### Minimum direct gaps of crystals of space group P2_13

What follows are calculated minimum direct gaps for 6 crystals of space group P2_13. I did the calculations in GPAW at the PBE0@PBE level. I should mention that the geometries were relaxed beforehand with PBEsol. The mean atomic mass is not something I calculated. It follows directly from the formula.

| crystal | minimum direct gap (eV) | mean atomic mass (u) |
|---|---|---|
| NaClO3 | 8.287 | 21 |
| NaIO3 | 5.825 | 40 |
| SnSO | 1.845 | 56 |
| HfSO | 5.571 | 76 |
| NaBrO3 | 6.934 | 30 |
| NaO3F | 6.195 | 18 |

The minimum direct gap ranges from 1.845 eV for SnSO up to 8.287 eV for NaClO3. As far as I can see, minimum direct gap tends to drop as mean atomic mass rises in this set. NaClO3 and NaO3F don't fit the trend. Although NaClO3 has the higher mean atomic mass (21 u versus 18 u), its minimum direct gap is larger: 8.287 eV against 6.195 eV.